Calculated gap between filled and empty levels and maximum atomic spin moment of point defects in crystals that contain silicon

Below, 11 point defects in crystals that contain silicon are compared by their gap between filled and empty levels and maximum atomic spin moment, each calculated with AM05 as implemented in VASP. The structures used here come from a prior relaxation with PBE.

| crystal | crystal structure | defect | gap between filled and empty levels (eV) | max. spin moment of an atom (μB) |
|---|---|---|---|---|
| Ti2Pt2SiGe | R3m | V-doped, −0.8% biaxial strain in the (0001) plane, cell of 24 atoms | 0.00 | 1.1 |
| HfSiO4 | I4_1/amd | Si vacancy, cell of 35 atoms | 0.00 | 0.7 |
| Si3GeSn2N8 | Pm | Sn vacancy (site 2 of 2), cell of 27 atoms | 0.00 | 0.6 |
| SiGe5N8 | Pm | C-doped, cell of 28 atoms | 0.44 | 0.4 |
| Si5Ge7N16 | P1 | C-doped, cell of 28 atoms | 0.71 | 0.4 |
| SiSnC2 | P3m1 | C interstitial, cell of 37 atoms | 0.03 | 0.3 |
| Si2GeN4 | P1 | Sb-doped, cell of 28 atoms | 0.14 | 0.2 |
| Y2Si2O7 | C2/m | Y interstitial, cell of 34 atoms | 0.00 | 0.2 |
| Hf2SiGeO8 | I-4 | In-doped, cell of 24 atoms | 0.00 | 0.1 |
| SiGe | Pmm2 | Si vacancy (next to 3 Ge and 1 Si), cell of 31 atoms | 0.00 | 0.0 |
| Si4Ge3C | Pm | C vacancy (site 2 of 2), cell of 31 atoms | 0.00 | 0.0 |

No obvious connection between the maximum atomic spin moment and the gap between filled and empty levels emerges from these values.